## The band gap and effective electron mass of crystals of space group R3 that contain oxygen, as calculated

The table below gives the band gap and effective electron mass of 7 crystals of space group R3 that contain oxygen, as calculated with LDA in CP2K. The crystal structures had been relaxed with PBEsol before these calculations were made. Unlike the other columns, the mean atomic mass follows from the formula and not from the calculations.

```
crystal    mean atomic mass (u)  band gap (eV)  electron mass (mₑ)
YSc2AlO6                     30            4.3                1.64
ScAlBi2O6                    59            2.8                0.56
Y3AlO6                       39            4.5                0.55
Ga2InBiO6                    56            1.5                0.43
YScGa2O6                     37            3.4                0.39
ScIn3O6                      49            2.1                0.27
ZnCdSn2O6                    51            1.1                0.16
```

A tendency can be seen for the band gap to be larger where the effective electron mass is larger. Against this tendency, YSc2AlO6 has a larger effective electron mass than Y3AlO6 (1.64 mₑ against 0.55 mₑ) and still a smaller band gap (4.3 eV against 4.5 eV).

The effective electron mass is almost equal for ScAlBi2O6 (0.56 mₑ) and Y3AlO6 (0.55 mₑ), whereas the band gap differs clearly, at 2.8 eV against 4.5 eV. The 3 crystals that contain yttrium have a mean band gap of 4.1 eV, and the others one of 1.9 eV. Band gaps calculated with LDA are usually smaller than measured ones. Calculations of this kind do not show whether all of these crystals can be made, and some of them exist only on paper.